# Calculated values of density and mean nearest-neighbour distance across crystals that contain scandium

The table below lists the calculated density and mean nearest-neighbour distance of 10 crystals that contain scandium. All values were obtained with MACE-MPA-0 in MACE.

| crystal | structure | density (g/cm³) | mean nearest-neighbour distance (Å) |
|---|---|---|---|
| SrSc2TiO6 | P4/mmm | 4.1 | 2.144 |
| Sc3AlGa2N6 | Cm | 4.2 | 1.977 |
| Sc3GaO6 | R32 | 4.3 | 2.042 |
| ScMn2SbO6 | R3 | 5.0 | 2.061 |
| LaYScAlO6 | I-4 | 5.5 | 2.027 |
| LaScN2 | P4/mmm | 5.7 | 2.487 |
| Y2Sc2InN5 | C2/m | 5.7 | 2.298 |
| Ba2ScSbO6 | P4/mmm | 6.2 | 2.208 |
| ScHfCu2 | P4/mmm | 8.5 | 2.793 |
| ScIr2 | cubic Laves | 14.2 | 2.760 |

The density and the mean nearest-neighbour distance largely move together, so a higher density mostly comes with a larger mean nearest-neighbour distance. Compare LaYScAlO6 with SrSc2TiO6. The density is higher for LaYScAlO6 (5.5 g/cm³ against 4.1 g/cm³), but the mean nearest-neighbour distance of LaYScAlO6 is smaller (2.027 Å against 2.144 Å). The density ranges from 4.1 g/cm³ for SrSc2TiO6 up to 14.2 g/cm³ for ScIr2. The mean density is 5.0 g/cm³ among the 5 crystals that contain oxygen and 7.7 g/cm³ among the rest.